**The band gaps of crystals that contain tin from calculation**

The 15 crystals that contain tin in the table were treated with LDA in ABINIT, and their band gaps are given as calculated. The calculations rest on structures relaxed earlier with PBE. The mean atomic mass is independent of the calculations, being determined by the formula.

\begin{tabular}{lrrr}
\hline
crystal & structure & band gap (eV) & mean atomic mass (u) \\
\hline
SnO2 & Cc & 2.0 & 50 \\
HfSnO4 & P2\_1/m & 2.4 & 60 \\
HfSnO4 & F-43m & 3.6 & 60 \\
Si5SnC6 & P31m & 2.4 & 28 \\
SiSn7 & P3m1 & 0.0 & 107 \\
GeSnO3 & C2/c & 1.4 & 48 \\
Mg3SnO4 & Cmmm & 0.6 & 32 \\
Sn3N4 & Fd-3m & 0.2 & 59 \\
Ge3Sn & P3m1 & 0.0 & 84 \\
CaSnPN & R3m & 0.0 & 51 \\
Zr2HfSnO8 & P-42m & 3.7 & 51 \\
CaTi2SnO6 & Amm2 & 1.8 & 35 \\
GeSnO4 & Cmmm & 0.5 & 43 \\
Si4SnC5 & I-4m2 & 1.1 & 29 \\
HfSn3O8 & P-42m & 1.5 & 55 \\
\hline
\end{tabular}

Splitting the table into the 4 crystals that contain hafnium and the rest gives a mean band gap of 2.8 eV for the first group and 0.9 eV for the second. No consistent trend links the mean atomic mass to the band gap here. LDA usually gives band gaps below the measured values.